Here we present volume per atom and shear modulus for 12 crystals of space group Cm, all calculated with PET-MAD-S 1.6 in UPET 0.3.1.

| crystal | volume per atom (Å³) | shear modulus (GPa) |
|---|---|---|
| Mg2Zn2TeSe3 | 26.0 | 20.82 |
| AlGaIn4Sb6 | 33.0 | 23.18 |
| Ag2SbPS6 | 23.7 | 7.79 |
| Al3In2Sb2P3 | 25.9 | 31.29 |
| Si7Ge5 | 21.2 | 50.91 |
| TaW3C2N2 | 10.5 | 184.51 |
| Ta3NbAs4P4 | 17.0 | 87.63 |
| In6Sb5As | 33.8 | 21.11 |
| Al2InB3N6 | 9.0 | 111.73 |
| GaInP2 | 22.8 | 39.82 |
| Al2GaSb2N | 21.1 | 36.92 |
| AlGa3Bi3P | 28.9 | 27.77 |

The volume per atom is largest for In6Sb5As (33.8 Å³) and smallest for Al2InB3N6 (9.0 Å³). Crystals with a larger volume per atom tend to have a lower shear modulus. An exception appears for AlGaIn4Sb6 and Ag2SbPS6, where AlGaIn4Sb6 has the larger volume per atom (33.0 Å³ against 23.7 Å³) but a higher shear modulus (23.18 GPa against 7.79 GPa).